This table covers 9 point defects in crystals that contain indium. For each it gives maximum gap near the Fermi level and defect formation energy, as calculated with PBEsol using Quantum ESPRESSO.

| crystal | crystal structure | defect | max. gap near the Fermi level (eV) | defect formation energy (eV) |
|---|---|---|---|---|
| Y2Sc2InN5 | C2/m | Y-on-Sc antisite, cell of 30 atoms | 0.69 | 0.447 |
| YScInN3 | P3m1 | In-on-Sc antisite (site 1 of 2), cell of 36 atoms | 1.14 | 4.435 |
| Ga3InAs2P2 | Pmm2 | P vacancy (next to 2 Ga and 2 In), +1% biaxial strain in the (001) plane, cell of 31 atoms | 0.40 | 2.686 |
| In5AgSe8 | P-42m | Ag-on-In antisite (site 1 of 2), cell of 28 atoms | 0.23 | 2.102 |
| InGaZnO4 | R3m | Ga-on-Zn antisite, cell of 28 atoms | 1.28 | -0.287 |
| InSbTe2Se | – | Te-on-Se antisite, sheet, cell of 35 atoms | 0.42 | 0.407 |
| Sc2InN3 | C2/m | In vacancy, cell of 35 atoms | 1.18 | 4.788 |
| ScInO3 | R32 | Sc interstitial, cell of 41 atoms | 1.88 | 1.046 |
| AlGaIn6N8 | P3m1 | He interstitial, cell of 33 atoms | 0.46 | 1.122 |

At 4.788 eV, the defect formation energy of the In vacancy in Sc2InN3 is the highest here. The defect formation energy of the Ga-on-Zn antisite in InGaZnO4, -0.287 eV, is the lowest. The maximum gap near the Fermi level and the defect formation energy show no clear relation here.

The defects are neutral. Their energies are for atoms exchanged with the pure elements.